## Calculated volume per atom and formation energy of crystals of three elements

This table gives volume per atom and formation energy for 9 crystals of three elements. The values are not measured. They were calculated with PBE, using VASP 6.6.1.

<table>
<tr><th>crystal</th><th>structure</th><th>volume per atom (Å³)</th><th>formation energy (eV/atom)</th></tr>
<tr><td>Ta3Nb4N7</td><td>I4mm</td><td>10.82</td><td>-0.97</td></tr>
<tr><td>Li3AuF4</td><td>I4/mmm</td><td>11.76</td><td>-2.10</td></tr>
<tr><td>MgZn5O6</td><td>R3</td><td>12.36</td><td>-1.65</td></tr>
<tr><td>LaTaO4</td><td>R-3m</td><td>12.57</td><td>-3.06</td></tr>
<tr><td>Ni7PtSi8</td><td>Cm</td><td>12.64</td><td>-0.52</td></tr>
<tr><td>NiPd2P</td><td>I-4</td><td>13.39</td><td>-0.41</td></tr>
<tr><td>V6Al16Rh7</td><td>I4/mmm</td><td>14.96</td><td>-0.56</td></tr>
<tr><td>Er5InNi2</td><td>I4/mcm</td><td>23.99</td><td>-0.38</td></tr>
<tr><td>CdPtPb</td><td>P-43m</td><td>24.36</td><td>-0.20</td></tr>
</table>

When the crystals are compared by formation energy, those with a higher formation energy mostly also have a larger volume per atom. Compare Ta3Nb4N7 and LaTaO4. Ta3Nb4N7 has the higher formation energy, -0.97 eV/atom against -3.06 eV/atom. Its volume per atom, however, is smaller: 10.82 Å³ against 12.57 Å³. Of all crystals in the table, CdPtPb has the largest volume per atom and Ta3Nb4N7 the smallest.